Using PBEsol within VASP, we calculated the volume per atom and formation energy of 9 crystals that contain cadmium. The results are collected in the table. The mean atomic mass listed in the table is derived from the composition rather than from the calculations.

```
crystal,volume per atom (Å³),mean atomic mass (u),formation energy (eV/atom)
ZnCdHg2Te4 (Cm),32.77,136.17,-0.250
MgZn2CdTe4 (P3m1),30.81,97.23,-0.476
Cd5Se2S3 (R3m),26.14,81.62,-0.589
CdAu2GeSe4 (Amm2),25.81,111.86,-0.096
NaCd13 (Fm-3c),22.83,106.02,-0.021
CdFeSeS (Cm),22.72,69.82,-0.268
CdCu2 (P6_3/mmc),14.13,79.83,0.005
HfCdO3 (C2/m),13.93,67.78,-2.534
CdSiGeSnO7 (P1),12.52,40.35,-1.952
```

Among the crystals considered, ZnCdHg2Te4 has the largest volume per atom (32.77 Å³), while CdSiGeSnO7 has the smallest (12.52 Å³). A higher mean atomic mass is, for the most part, accompanied by a larger volume per atom. One departure from the trend concerns CdAu2GeSe4 and MgZn2CdTe4: the mean atomic mass of CdAu2GeSe4 is higher (111.86 u versus 97.23 u), yet its volume per atom (25.81 Å³) is smaller than that of MgZn2CdTe4 (30.81 Å³).